### Lattice parameter a and maximum zone-centre phonon frequency without LO shift of crystals with the half-Heusler structure

This section treats 14 crystals with the half-Heusler structure. The table gives their lattice parameter a and maximum zone-centre phonon frequency without LO shift, each computed with SevenNet-0 in SevenNet 0.13.0.

| crystal | a (Å) | max. phonon at Γ, no LO shift (cm⁻¹) |
|---|---|---|
| ScHF | 5.1612 | 542 |
| CoMoSi | 5.5276 | 292 |
| NiMoSi | 5.5717 | 285 |
| NaAgO | 5.7025 | 235 |
| NiGeAs | 5.8150 | 169 |
| ZrCoAs | 5.8705 | 203 |
| AgHgO | 5.8834 | 96 |
| AlGaAu | 6.1252 | 187 |
| KAgO | 6.1518 | 198 |
| PtReSb | 6.1645 | 159 |
| MnPtSb | 6.2341 | 168 |
| ScNiBi | 6.2521 | 183 |
| ScPtSb | 6.3824 | 164 |
| HfCuSb | 6.5058 | 168 |

Among these crystals, ScHF has the highest maximum zone-centre phonon frequency without LO shift, 542 cm⁻¹, and AgHgO the lowest, 96 cm⁻¹. As a rule, though not without exception, the crystals with the larger lattice parameter a show the lower maximum zone-centre phonon frequency without LO shift. Compare ScNiBi with AgHgO. The lattice parameter a of ScNiBi is larger (6.2521 Å against 5.8834 Å), while its maximum zone-centre phonon frequency without LO shift is higher (183 cm⁻¹ against 96 cm⁻¹). For the 3 crystals that contain scandium, the maximum zone-centre phonon frequency without LO shift averages 296 cm⁻¹. The remaining crystals average 196 cm⁻¹.